Computed transverse speed of sound, maximum zone-centre phonon frequency without LO shift and Young's modulus of selected crystals that contain silicon

The following table summarises transverse speed of sound, maximum zone-centre phonon frequency without LO shift and Young's modulus for 17 crystals that contain silicon. The values were computed in SevenNet 0.13.0 at the SevenNet-l3i5 level.

```
crystal,transverse speed of sound (km/s),"max. phonon at Γ, no LO shift (cm⁻¹)",Young's modulus (GPa)
Mg14SiPb (Amm2),1.865,224.2,25.33
Ca6SiSnO2 (P4/mmm),3.306,305.8,87.68
BaZn4Si3 (P4/mmm),2.065,307.3,58.46
Si3Ge7 (Imm2),2.841,350.9,91.10
ZrTiW2Si4 (Pmm2),2.386,387.2,123.58
Ir2SiGe (Pmn2_1),1.869,389.1,128.61
Si3Ge3Sn2 (P3m1),2.370,390.8,65.78
TiTaWSi6 (P2),2.896,393.5,170.53
TiW3Si5 (Cm),2.697,440.9,189.68
CdCu2SiSe2S2 (Fmm2),2.132,442.2,58.50
Si7Ge3 (Cm),3.654,449.6,110.31
SiGePb2O8 (C2/m),3.159,689.3,195.43
Cd4SiSnO8 (F-43m),2.252,732.6,90.05
Si4PbC5 (I-4),4.542,734.5,276.55
SiSnC2 (P6_3mc),4.114,863.3,227.58
TiSiO4 (Pmma),3.810,1110.3,74.68
Si2CO6 (C2),4.640,1149.3,142.08
```

A higher maximum zone-centre phonon frequency without LO shift mostly goes with a higher transverse speed of sound. The tendency does not hold for CdCu2SiSe2S2 compared with Ca6SiSnO2. With maximum zone-centre phonon frequency without LO shift values of 442.2 cm⁻¹ and 305.8 cm⁻¹, their transverse speeds of sound are 2.132 km/s and 3.306 km/s, so the transverse speed of sound of CdCu2SiSe2S2 is lower. CdCu2SiSe2S2 and Si7Ge3 have nearly the same maximum zone-centre phonon frequency without LO shift (442.2 cm⁻¹ and 449.6 cm⁻¹) but clearly different values of the transverse speed of sound (2.132 km/s and 3.654 km/s). Whether each of these crystals can actually be made is not established by such calculations, and some exist only on paper.